Table of mean nearest-neighbour distance and density of states near the Fermi level: films that contain vanadium

Here you will find 9 films that contain vanadium together with their mean nearest-neighbour distance and density of states near the Fermi level. Every value comes from a PBEsol calculation run in the unnamed plane-wave code.

| crystal | crystal structure | film | mean nearest-neighbour distance (Å) | DOS within 0.2 eV of the Fermi level (states/eV per atom) |
|---|---|---|---|---|
| VRh8(100) | I4/mmm | 8.0 Å | 2.561 | 1.2 |
| V8Au(110) | I4/mmm | 12.5 Å | 2.530 | 1.4 |
| Nb2VSi6(001) | C222 | 19.5 Å | 2.518 | 0.6 |
| VW2Si6(010) | C2/m | 9.0 Å | 2.517 | 0.6 |
| V2Ru3Ge2(11-20) | R3m | 10.4 Å | 2.448 | 0.6 |
| V7W2(111) | – | 8 Å, W at the surface | 2.440 | 1.1 |
| VMoN2(11-20) | P-6m2 | 5.6 Å | 1.969 | 0.6 |
| Li4VFeO4F2(100) | – | 9 Å, Fe at the surface | 1.913 | 0.3 |
| VB2(10-11) | P6/mmm | 3.9 Å | 1.846 | 0.3 |

- The mean nearest-neighbour distance spans from 1.846 Å for VB2(10-11) up to 2.561 Å for VRh8(100).
- There is a general trend in the table for the mean nearest-neighbour distance to be larger where the density of states near the Fermi level is higher.
- An example that goes the other way: the density of states near the Fermi level of V7W2(111) (1.1 states/eV per atom) is higher than that of Nb2VSi6(001) (0.6 states/eV per atom), and still V7W2(111) has a smaller mean nearest-neighbour distance, 2.440 Å compared with 2.518 Å.